This table gives 13 selenium-doped crystals with their substitution energy, change in volume per atom and distance to the site's neighbours, calculated in UPET with PET-MAD-S 1.6.

| crystal | crystal structure | defect | substitution energy (eV) | change in volume (%) | mean distance to neighbours (Å) |
|---|---|---|---|---|---|
| Ga6In2Sb3As5 | P3m1 | Se-doped, cell of 48 atoms | −1.082 | −0.618 | 2.66 |
| Mg3TeC | Pm-3m | Se-doped, cell of 40 atoms | −0.616 | −1.009 | 3.11 |
| Al2AsP | P-4m2 | Se-doped, cell of 32 atoms | −0.472 | 0.106 | 2.53 |
| AlInAs2 | R3m | Se-doped, cell of 32 atoms | −0.327 | 0.789 | 2.67 |
| Al2SbAs | P-4m2 | Se-doped, cell of 32 atoms | −0.327 | 0.274 | 2.61 |
| Ga3Sb2As | P3m1 | Se-doped, cell of 24 atoms | −0.312 | −0.768 | 2.62 |
| SrCu4As2 | R-3m | Se-doped, cell of 28 atoms | −0.241 | 0.544 | 2.51 |
| GaP | zinc blende | Se-doped, cell of 32 atoms | −0.042 | 0.995 | 2.53 |
| Ga5SbAs4 | R3m | Se-doped, cell of 30 atoms | 0.063 | 1.003 | 2.60 |
| HgP4 | P2_1/c | Se-doped, cell of 30 atoms | 0.516 | 1.067 | 2.32 |
| MoP | WC type | Se-doped, +2% biaxial strain in the (0001) plane, cell of 36 atoms | 1.330 | 0.431 | 2.53 |
| Nb2WCN2 | P3m1 | Se-doped, cell of 24 atoms | 3.482 | 4.788 | 2.41 |
| Ti6CN5 | C2/m | Se-doped, cell of 24 atoms | 4.778 | 5.897 | 2.39 |

- A larger distance to the site's neighbours generally goes with a lower substitution energy here, though not in every case.
- One exception: the distance to the site's neighbours of Se-doped Ga3Sb2As is larger than that of Se-doped Al2AsP, 2.62 Å against 2.53 Å, yet its substitution energy, −0.312 eV, is higher than −0.472 eV.
- Distance to the site's neighbours is largest for Se-doped Mg3TeC (3.11 Å) and smallest for Se-doped HgP4 (2.32 Å).

The defect energies are for neutral defects, with atoms exchanged with the pure elements.